# Density of states near the Fermi level, density and volume per atom of crystals that contain cobalt

This table covers 17 crystals that contain cobalt. Their density of states near the Fermi level, density and volume per atom were calculated with rSCAN using VASP. The column of mean atomic masses is taken from the formulas and not from the calculations.

\begin{tabular}{lrrrr}
\hline
crystal & DOS within 0.2 eV of the Fermi level (states/eV per atom) & density (g/cm³) & mean atomic mass (u) & volume per atom (Å³) \\
\hline
CoCuSnBi (P3m1) & 0.588 & 10.002 & 112.54 & 18.68 \\
NbCoRu2 (P4/mmm) & 1.030 & 10.718 & 88.49 & 13.71 \\
TaCoRu2 (P4/mmm) & 1.033 & 13.452 & 110.51 & 13.64 \\
CoNi2PtSi2Ge2 (Pm) & 0.275 & 8.951 & 71.60 & 13.28 \\
CoRu2W (P4/mmm) & 0.792 & 14.060 & 111.23 & 13.14 \\
MnCo2Sn (Heusler) & 0.398 & 9.228 & 72.88 & 13.11 \\
HfCo2Si2 (I4/mmm) & 0.442 & 8.989 & 70.51 & 13.02 \\
Al5Co2Cu (Pm) & 0.330 & 5.087 & 39.54 & 12.91 \\
CoSi2 (fluorite) & 0.320 & 5.101 & 38.37 & 12.49 \\
Fe3Co2Pt (P-3m1) & 0.881 & 10.757 & 80.08 & 12.36 \\
TiAlCo2 (P4/mmm) & 0.308 & 6.538 & 48.18 & 12.24 \\
CoNiSiGe (Pmmm) & 0.534 & 7.924 & 54.59 & 11.44 \\
FeCo (CsCl type) & 0.379 & 8.389 & 57.39 & 11.36 \\
FeCo (Cmmm) & 0.517 & 8.465 & 57.39 & 11.26 \\
FeCo3 (Cu3Au type) & 0.596 & 8.790 & 58.16 & 10.99 \\
SrCoO3 (cubic perovskite) & 0.606 & 5.925 & 38.91 & 10.91 \\
LiCoO2 (P4/mmm) & 0.388 & 5.037 & 24.47 & 8.07 \\
\hline
\end{tabular}

Of the crystals listed, TaCoRu2 has the highest density of states near the Fermi level, 1.033 states/eV per atom, and CoNi2PtSi2Ge2 the lowest, 0.275 states/eV per atom. In most cases, a crystal whose density is higher also has a higher density of states near the Fermi level. Against the trend, CoNi2PtSi2Ge2 combines a higher density than SrCoO3 (8.951 g/cm³ versus 5.925 g/cm³) with a lower density of states near the Fermi level (0.275 states/eV per atom versus 0.606 states/eV per atom). In the comparison of TiAlCo2 with LiCoO2, too, the tendency does not hold. With 6.538 g/cm³, TiAlCo2 has the higher density of the two (LiCoO2: 5.037 g/cm³), yet its density of states near the Fermi level of 0.308 states/eV per atom is lower than the 0.388 states/eV per atom found for LiCoO2.